The density, mean nearest-neighbour distance and minimum direct gap of crystals of three elements

This table collects calculated density, mean nearest-neighbour distance and minimum direct gap for 18 crystals of three elements. The calculations were carried out in VASP with r2SCAN. It should be said that the mean atomic mass is taken from the formula and is not an output of the calculations.

```
crystal,structure,density (g/cm³),mean atomic mass (u),mean nearest-neighbour distance (Å),minimum direct gap (eV)
Si3SnO8,Fmm2,2.3,27.58,1.6292,4.25
InBN2,Cm,5.6,38.41,1.6495,0.44
HfSiO4,I-4m2,6.7,45.10,1.8251,4.51
MnSiO3,R-3,4.6,26.20,1.8309,3.59
TaNbO5,I4mm,4.5,50.55,1.9054,1.74
LiTaO3,R-3c,7.4,47.18,1.9678,3.80
ScGaN2,R3m,4.6,35.67,1.9938,2.63
Hf2N2O,P2_1/m,10.8,80.20,2.0567,2.26
KCuO,I4/mmm,3.4,39.55,2.1166,1.72
YGa2N3,Immm,6.6,45.06,2.1286,1.40
YInN2,I4_1/amd,7.0,57.94,2.3134,1.80
Al4SbP3,P-43m,3.0,40.33,2.4263,0.87
AlAgSe2,P-4m2,5.0,73.20,2.4712,1.30
HgPbS2,P3m1,6.4,117.98,2.6361,1.08
TlAgI2,I4/mcm,6.8,141.51,3.0753,1.91
Cs3CdBr5,I4/mcm,4.1,101.18,3.0850,3.66
K2AgI3,P-3m1,4.1,94.46,3.3188,3.08
CsSnI3,cubic perovskite,4.3,126.46,3.3800,0.51
```

There is a general tendency for the mean nearest-neighbour distance to be larger where the mean atomic mass is higher. HfSiO4 goes against this. Its mean atomic mass is higher than that of ScGaN2 (45.10 u against 35.67 u), yet its mean nearest-neighbour distance is smaller (1.8251 Å against 1.9938 Å). Looking at the mean nearest-neighbour distance, the two ends of the range are CsSnI3 at 3.3800 Å and Si3SnO8 at 1.6292 Å.